This table gives the surface energy and mean nearest-neighbour distance of 7 films with (110) faces that contain ruthenium, as obtained from PET-MAD-S 1.6 calculations carried out in UPET.

| crystal | crystal structure | film | surface energy (J/m²) | mean nearest-neighbour distance (Å) |
|---|---|---|---|---|
| TiGaNiRu(110) | P4mm | 6.5 Å | 1.85 | 2.4843 |
| ScRu(110) | CsCl type | 4.5 Å | 2.02 | 2.5754 |
| AlRu(110) | CsCl type | 6.3 Å | 2.45 | 2.5551 |
| ScTaRu2(110) | Heusler | 8.9 Å | 2.51 | 2.6136 |
| TiTaRu2(110) | P4/mmm | 6.6 Å | 2.55 | 2.6460 |
| TiAlRu2(110) | Heusler | 4.3 Å | 2.72 | 2.4578 |
| Ru(110) | fcc | 6.7 Å | 3.01 | 2.5618 |

For these crystals, the surface energy and the mean nearest-neighbour distance appear to vary independently of each other. The surface energy ranges from 1.85 J/m² for TiGaNiRu(110) to 3.01 J/m² for Ru(110).